Here are 7 crystals of two elements. We calculated their degree of spin polarisation near the Fermi level and formation energy with PBEsol, using VASP 6.6.1. The mean atomic mass is here for reference. It's fixed by the formula, not computed.

\begin{tabular}{lrrr}
\hline
crystal & mean atomic mass (u) & degree of spin polarisation (\%) & formation energy (eV/atom) \\
\hline
GdZn2 (cubic Laves) & 96.0 & 24 & -0.352 \\
CoAg (R-3m) & 83.4 & 74 & 0.451 \\
Ni3Ag2 (R-3m) & 78.4 & 69 & 0.203 \\
Co2Rh (P-3m1) & 73.6 & 8 & 0.072 \\
Fe2Ni5 (R-3m) & 57.9 & 58 & 0.021 \\
Li2Ce (cubic Laves) & 51.3 & 66 & 0.312 \\
Sc2V (P-6m2) & 47.0 & 44 & 0.258 \\
\hline
\end{tabular}

The degree of spin polarisation near the Fermi level runs from 8 % for Co2Rh up to 74 % for CoAg. Now compare the formation energy with the degree of spin polarisation near the Fermi level. A higher formation energy mostly comes with a higher degree of spin polarisation near the Fermi level. Here's an exception. The formation energy of Co2Rh, 0.072 eV/atom, is higher than the -0.352 eV/atom of GdZn2. Even so, the degree of spin polarisation near the Fermi level of Co2Rh is lower: 8 %, where GdZn2 has 24 %.